# Computed Young's modulus, density and bulk modulus of crystals of space group I4/mmm

PET-OMat-S calculations in UPET supplied the Young's modulus, density and bulk modulus of the 9 crystals of space group I4/mmm in the following table. Unlike the other quantities, the mean atomic mass requires no calculation beyond the formula.

```
crystal,Young's modulus (GPa),mean atomic mass (u),density (g/cm³),bulk modulus (GPa)
Ti2Nb2C3N,427.0,41,6.4,276
Mn2CoNi12Pt,228.1,67,9.7,186
Co2NiCu,190.7,60,9.0,183
CoCu2,147.4,62,8.9,160
Co2NiRuSi8,145.3,42,5.1,159
Al2Fe,236.4,37,4.8,140
YAl8Co4,201.3,42,4.8,127
Sn,21.0,119,7.1,49
Li2In5Ag,38.8,87,6.5,39
```

The Young's modulus and the mean atomic mass broadly run against each other: crystals whose Young's modulus is higher mostly have a lower mean atomic mass. A departure from this is found for Mn2CoNi12Pt and Co2NiRuSi8. Although the Young's modulus of Mn2CoNi12Pt is higher (228.1 GPa versus 145.3 GPa), its mean atomic mass is higher (67 u versus 42 u). The highest Young's modulus belongs to Ti2Nb2C3N (427.0 GPa) and the lowest to Sn (21.0 GPa).